# Elastic constant C11, shear modulus and maximum zone-centre phonon frequency without LO shift across crystals that contain niobium

Calculated values of elastic constant C11, shear modulus and maximum zone-centre phonon frequency without LO shift for 10 crystals that contain niobium follow. All runs used SevenNet-0 in SevenNet.

```
crystal,structure,C11 (GPa),shear modulus (GPa),"max. phonon at Γ, no LO shift (cm⁻¹)"
Ta2NbC3,P-3m1,469.6,130.44,580.4
BaSrZrNbO6,P4mm,283.2,71.34,640.7
Zr2Hf2NbN5,R3m,394.8,89.87,547.8
Sm2NbVO8,I-4,192.4,36.43,785.2
NbWC,P4/nmm,346.3,79.48,607.4
Nb2Cu3Ag,P3m1,122.9,15.05,221.7
Ti3Nb3Bi2,R32,150.5,27.49,185.8
Na2NbVO6,Fm-3m,326.4,81.30,858.8
TiNb2C,R-3m,263.2,36.73,599.0
NbFe6Si6,P6/mmm,287.8,55.89,409.9
```

Where the shear modulus is higher, the elastic constant C11 is mostly higher as well. BaSrZrNbO6 runs against this: its shear modulus is higher than that of NbFe6Si6 (71.34 GPa against 55.89 GPa), but its elastic constant C11 is lower (283.2 GPa against 287.8 GPa). The shear modulus is highest for Ta2NbC3 (130.44 GPa) and lowest for Nb2Cu3Ag (15.05 GPa).